The table lists the mean nearest-neighbour distance and Young's modulus of 9 crystals of space group P4/mmm that contain gallium, as calculated with r2SCAN in VASP. The column of mean atomic mass requires no calculation, as it is determined by the formula.

```
crystal   mean atomic mass (u)  mean nearest-neighbour distance (Å)  Young's modulus (GPa)
Sc3GaN4                     33                               2.1719                    371
TiGaN2                      36                               2.1046                    356
Al4GaCo5                    47                               2.4461                    321
Al4GaIr5                   114                               2.5973                    279
TiGa                        59                               2.7982                    197
VGa                         60                               2.6321                    193
Ga2CoIr                     98                               2.5671                    175
MnGa2                       65                               2.5260                    143
GaInAs2                     84                               2.7911                     95
```

Among these crystals, the Young's modulus of Sc3GaN4 is the highest, at 371 GPa. That of GaInAs2 is the lowest, at 95 GPa. The table shows a tendency for the Young's modulus to be lower in crystals whose mean atomic mass is higher. The tendency does not hold for every pair. For Al4GaIr5, the mean atomic mass is higher than for MnGa2 (114 u and 65 u), but the Young's modulus is higher (279 GPa and 143 GPa).